Calculations with LDA in CP2K supply the density and mean nearest-neighbour distance of 10 crystals of space group P2_1/m, which the following table sets side by side. The mean atomic mass does not come from the calculations. It follows directly from the chemical formula.

| crystal | mean atomic mass (u) | density (g/cm³) | mean nearest-neighbour distance (Å) |
|---|---|---|---|
| MoTe2 | 117.0 | 7.837 | 2.72 |
| Al2Cu | 39.2 | 4.726 | 2.55 |
| ZrTe3 | 118.5 | 7.003 | 2.89 |
| SnPbTeSe | 133.1 | 7.717 | 3.00 |
| Ge2SnN4 | 45.7 | 5.761 | 1.84 |
| Al6Se7 | 55.0 | 4.499 | 2.51 |
| InSbTe2Se | 114.2 | 6.585 | 2.85 |
| Ti2Ni2SiGe | 52.3 | 6.832 | 2.37 |
| CdSnO2 | 65.8 | 6.655 | 2.10 |
| MoSnSe4 | 88.4 | 6.640 | 2.59 |

- Where the mean atomic mass is higher, the mean nearest-neighbour distance tends to be larger too.
- The trend does not hold for CdSnO2 and Al2Cu. The mean atomic mass of CdSnO2 (65.8 u) exceeds that of Al2Cu (39.2 u), while the mean nearest-neighbour distance of CdSnO2 (2.10 Å) is smaller than the 2.55 Å of Al2Cu.
- The largest mean nearest-neighbour distance belongs to SnPbTeSe (3.00 Å) and the smallest to Ge2SnN4 (1.84 Å).

Volumes from LDA tend to come out a little smaller than measured, which makes the densities slightly too high.